## Overview of crystals of space group P4 with calculated volume per atom and formation energy

Below are 12 crystals of space group P4, each with its volume per atom and formation energy as calculated with PBEsol in VASP. These results do not establish that every crystal listed can be synthesised. Some are known only as calculated structures.

| crystal | volume per atom (Å³) | formation energy (eV/atom) |
|---|---|---|
| NbCrTe2O10 | 12.64 | −1.53 |
| W3SeO12 | 12.64 | −1.69 |
| NbCrS2O10 | 11.32 | −1.73 |
| CrWMo2O12 | 13.16 | −1.91 |
| CrW2MoO12 | 13.01 | −1.96 |
| CrW3O12 | 13.12 | −2.00 |
| TaV2BiO10 | 13.30 | −2.08 |
| W3MoO12 | 13.52 | −2.16 |
| TaV2SbO10 | 12.69 | −2.25 |
| TaV2PO10 | 11.84 | −2.30 |
| BaSrLa2Cu2B2O10 | 12.48 | −2.58 |
| TaNbV2O10 | 13.19 | −2.62 |

NbCrS2O10 marks the lower end of the volume per atom values with 11.32 Å³, and W3MoO12 the upper end with 13.52 Å³. The formation energy does not follow the volume per atom in any clear way here.